Computed values of maximum shift of a host atom and outward shift of the neighbours, point defects in crystals that contain tin

For 6 point defects in crystals that contain tin, we calculated the maximum shift of a host atom and outward shift of the neighbours with PW91, using VASP. The results are collected in the following table.

| crystal | crystal structure | defect | max. shift of a host atom (Å) | mean outward shift of neighbours (Å) |
|---|---|---|---|---|
| Si4Ge3Sn | Pmm2 | Ge vacancy (next to 2 Ge and 2 Sn), cell of 31 atoms | 0.6 | -0.5 |
| Si2GeSnO8 | Cmmm | O vacancy (next to 1 O, 2 Si and 1 Sn), cell of 23 atoms | 0.8 | -0.2 |
| Sn2Pb3SeS4 | Cm | Pb vacancy (site 2 of 3), cell of 29 atoms | 0.3 | 0.2 |
| Ni2AuSn | Heusler | Au vacancy, cell of 31 atoms | 0.1 | -0.1 |
| SiSn7 | P3m1 | Sn vacancy (site 6 of 7), cell of 31 atoms | 0.5 | -0.4 |
| GeSn3O8 | Immm | Sn vacancy (site 1 of 2), cell of 23 atoms | 0.4 | 0.1 |

On the whole, a larger maximum shift of a host atom tends to come with a smaller outward shift of the neighbours. This does not hold for the O vacancy in Si2GeSnO8 and the Ge vacancy in Si4Ge3Sn. The maximum shift of a host atom of the O vacancy in Si2GeSnO8 is larger (0.8 Å against 0.6 Å), but its outward shift of the neighbours of -0.2 Å is larger than the -0.5 Å of the Ge vacancy in Si4Ge3Sn. Averaged over the 3 crystals that contain silicon, the maximum shift of a host atom is 0.6 Å. For the remaining crystals the mean is 0.3 Å. The O vacancy in Si2GeSnO8 has the largest maximum shift of a host atom of all entries (0.8 Å), while the Au vacancy in Ni2AuSn has the smallest (0.1 Å).